Here are calculated values for 19 crystals of space group P3m1, covering density and mean nearest-neighbour distance, obtained with PBEsol using Quantum ESPRESSO. The mean atomic mass in the table is not a calculated result but follows directly from the formula.

| crystal | density (g/cm³) | mean atomic mass (u) | mean nearest-neighbour distance (Å) |
|---|---|---|---|
| TaRuCN | 12.2 | 77.01 | 2.0760 |
| MnCoRu2 | 11.0 | 79.00 | 2.4602 |
| WMoC2 | 10.3 | 75.95 | 1.9681 |
| GaAuSe2 | 7.0 | 106.16 | 2.4701 |
| Hg3Pb3Te4Se2 | 6.9 | 157.64 | 2.8498 |
| MgHg2Te3 | 6.5 | 134.71 | 2.8075 |
| Zn3CdO4 | 6.1 | 46.57 | 1.9853 |
| Ga8As7N | 5.4 | 68.52 | 2.2886 |
| Zn2CdHgS4 | 5.4 | 71.50 | 2.3916 |
| CsTiTlF6 | 5.1 | 55.46 | 2.1074 |
| SiGe2Sn | 4.9 | 73.01 | 2.4734 |
| GaIn5P6 | 4.7 | 69.14 | 2.4955 |
| MgZnGe2O4 | 4.5 | 37.37 | 2.0107 |
| MgZn2Cd3S6 | 4.2 | 57.05 | 2.4099 |
| AlGaIn2P4 | 4.1 | 56.28 | 2.4209 |
| YAl2N3 | 4.0 | 30.82 | 1.9484 |
| Mg3TeSe2 | 3.5 | 59.74 | 2.6028 |
| SiC3 | 3.3 | 16.03 | 1.6396 |
| Mg6SeS5 | 2.3 | 32.09 | 2.4541 |

Looking at the density, the extremes are TaRuCN at 12.2 g/cm³ and Mg6SeS5 at 2.3 g/cm³. On the whole, a higher density goes along with a higher mean atomic mass in this set. The trend breaks for Zn3CdO4 relative to GaIn5P6, where a higher density (6.1 g/cm³ rather than 4.7 g/cm³) comes with a mean atomic mass that is lower, namely 46.57 u rather than 69.14 u. Compared with Zn3CdO4, the crystal GaIn5P6 has heavier atoms, yet it is less dense. This comes down to volume: GaIn5P6 has 24.5 Å³ per atom and Zn3CdO4 has 12.8 Å³, and because density is mean atomic mass divided by volume per atom, the larger volume more than makes up for the heavier atoms. Taking only the 3 crystals that contain carbon, the average density is 8.6 g/cm³, compared with 5.3 g/cm³ for those that do not.